The table lists the lattice parameter a and density of states near the Fermi level of 12 crystals of the CsCl type, calculated with revTPSS in VASP. The mean atomic mass is determined by the formula and is independent of the calculations.

```
crystal   a (Å)  DOS within 0.2 eV of the Fermi level (states/eV per atom)  mean atomic mass (u)
ZnAu     3.1153                                                       0.23                   131
AlIr     2.9897                                                       0.28                   110
BeNi     2.5819                                                       0.47                    34
MgRh     3.0896                                                       0.55                    64
ZnNi     2.8166                                                       0.56                    62
TlBi     3.8993                                                       0.60                   207
TaMo     3.2049                                                       0.60                   138
AlRu     2.9817                                                       0.79                    64
GaRu     2.9885                                                       0.86                    85
MnMo     2.9625                                                       1.33                    75
PtIr     3.0960                                                       1.48                   194
VRu      2.9792                                                       1.57                    76
```

Where the mean atomic mass is higher, the lattice parameter a is usually larger too. VRu has a higher mean atomic mass than MgRh (76 u against 64 u), yet its lattice parameter a is smaller, at 2.9792 Å against 3.0896 Å. TlBi shows the largest lattice parameter a in the table (3.8993 Å), while BeNi shows the smallest lattice parameter a (2.5819 Å).